Table of electron–phonon coupling constant, density of states near the Fermi level, density and phonon-limited resistivity at 300 K for crystals that contain nitrogen

The electron–phonon coupling constant, density of states near the Fermi level, density and phonon-limited resistivity at 300 K given here for 8 crystals that contain nitrogen are results of r2SCAN calculations run in the unnamed code.

| crystal | structure | electron–phonon coupling λ | DOS within 0.2 eV of the Fermi level (states/eV per atom) | density (g/cm³) | resistivity from phonons at 300 K (μΩ cm) |
|---|---|---|---|---|---|
| Hf3C2N | P-3m1 | 0.29 | 0.15 | 12.987 | 10 |
| Ca3GeN | Pm-3m | 0.43 | 0.71 | 3.123 | 65 |
| TiV2N | P4/nmm | 0.53 | 0.74 | 5.850 | 40 |
| La3YN | Pm-3m | 0.82 | 0.97 | 5.996 | 56 |
| ZrHf3N4 | Pmmm | 0.91 | 0.30 | 12.103 | 18 |
| Ti2Ta2VN5 | P-6m2 | 1.03 | 0.50 | 9.668 | 85 |
| Mo3N | P6_322 | 1.03 | 0.64 | 9.545 | 66 |
| Hf3TiN4 | P4/mmm | 1.20 | 0.35 | 11.884 | 26 |

As a tendency, the density and the density of states near the Fermi level move in opposite directions. Compared with Ca3GeN, La3YN goes against the tendency. Its density is higher (5.996 g/cm³ against 3.123 g/cm³), but its density of states near the Fermi level is higher (0.97 states/eV per atom against 0.71 states/eV per atom). Of all entries, Hf3C2N has the highest density (12.987 g/cm³) and Ca3GeN the lowest density (3.123 g/cm³). For the 3 crystals that contain hafnium, the mean density is 12.325 g/cm³, against 6.836 g/cm³ for the rest.